Computed Fermi velocity and density of states near the Fermi level in crystals that contain titanium

Each of the 8 crystals that contain titanium below was calculated with LDA in FLEUR MaX-R8.1, and the table gives the resulting Fermi velocity and density of states near the Fermi level. Before these calculations, the structures had been relaxed with r2SCAN.

```
crystal   structure  mean Fermi velocity (×10⁵ m/s)  DOS within 0.2 eV of the Fermi level (states/eV per atom)
TiH2         I4/mmm                            2.40                                                      0.404
TiGa         P4/mmm                            4.07                                                      0.739
TiTaCN          R3m                            6.52                                                      0.339
ZrTi2         P-6m2                            2.30                                                      1.216
TiPt3    Cu3Au type                            2.51                                                      0.445
TiNbN2       P4/mmm                            7.77                                                      0.473
ZrTi2N         Cmmm                            3.48                                                      0.464
TiTaCN         Pmm2                            2.64                                                      0.759
```

The Fermi velocity is highest for TiNbN2 (7.77 ×10⁵ m/s) and lowest for ZrTi2 (2.30 ×10⁵ m/s). The densities of states near the Fermi level do not follow the Fermi velocities in any clear way in these data. Averaged over the 4 crystals that contain nitrogen, the Fermi velocity is 5.10 ×10⁵ m/s. Over the rest it is 2.82 ×10⁵ m/s.